Crystals that contain sulfur: computed formation energy and minimum direct gap

Below you will find formation energy and minimum direct gap of 14 crystals that contain sulfur. The numbers come from PBE calculations run in CP2K. The average atomic mass needs no calculation of this kind, since the formula fixes it.

```
crystal     structure  formation energy (eV/atom)  minimum direct gap (eV)  mean atomic mass (u)
K2Al2SO3         R-3m                     −2.1902                      2.9                    27
Mg3Zn4CdS8         Pm                     −0.9979                      2.2                    44
MgZn5S6          Pmm2                     −0.9265                      2.1                    45
K3PSe2S2         Fmm2                     −0.9417                      2.0                    46
Al2SeS         Pmn2_1                     −0.7419                      1.8                    41
Rb5LiS6          Amm2                     −0.8554                      1.5                    52
AuSbS2           C2/c                     −0.1342                      1.3                    96
SrZrAg2S4        Cmm2                     −1.1032                      1.1                    65
NaSbSeS           R3m                     −0.6319                      1.1                    64
RbLaHf2S6      P4/mmm                     −1.6672                      0.9                    77
Zn2TeS          P-4m2                     −0.5721                      0.8                    73
ZnGeCS           Pmm2                      0.1311                      0.7                    46
Pb5SeS4          C2/m                     −0.5575                      0.5                   124
Pb4TeSeS2        Cmmm                     −0.4800                      0.2                   137
```

Sorting by mean atomic mass mostly sorts by minimum direct gap in reverse: crystals with a higher mean atomic mass generally show a smaller minimum direct gap. The trend breaks for AuSbS2 and ZnGeCS. With 96 u against 46 u, the mean atomic mass of AuSbS2 is higher, while its minimum direct gap of 1.3 eV is larger than the 0.7 eV of ZnGeCS. Of all the crystals listed, K2Al2SO3 has the largest minimum direct gap (2.9 eV) and Pb4TeSeS2 the smallest (0.2 eV). One caveat: not all of these crystals are known to be makeable, and calculations of this kind do not settle that. Some are paper-only.